We calculated the density of states near the Fermi level and work function of 8 single layers that contain selenium. The method was PBE. The program was GPAW. The results are collected in the table below. The structures used here were not relaxed with the same method. They were relaxed beforehand with LDA.

| crystal | DOS within 0.2 eV of the Fermi level (states/eV per atom) | work function (eV) |
|---|---|---|
| TaNbSe2S2 | 0.516 | 4.93 |
| WSnSe4 | 0.447 | 5.06 |
| ReMoSe4 | 0.416 | 4.24 |
| TaSnSe4 | 0.408 | 5.19 |
| NbSnSe4 | 0.397 | 5.28 |
| VSnSe4 | 0.370 | 5.32 |
| TiSnSe2S2 | 0.153 | 5.77 |
| HfSnSe10 | 0.153 | 5.23 |

Which crystal has the largest work function? The answer is TiSnSe2S2, with 5.77 eV. The smallest work function is found for ReMoSe4, with 4.24 eV. The work function and the density of states near the Fermi level tend to move in opposite directions. Where the work function is larger, the density of states near the Fermi level is usually lower. A few crystals may not follow this. Not every crystal follows this trend. Compare VSnSe4 with HfSnSe10. VSnSe4 has the larger work function of the two, 5.32 eV against 5.23 eV. Yet its density of states near the Fermi level is higher, 0.370 states/eV per atom against 0.153 states/eV per atom. TaSnSe4 and HfSnSe10 make an instructive pair. The work function is 5.19 eV for TaSnSe4 and 5.23 eV for HfSnSe10. The density of states near the Fermi level, however, is 0.408 states/eV per atom for TaSnSe4 and 0.153 states/eV per atom for HfSnSe10.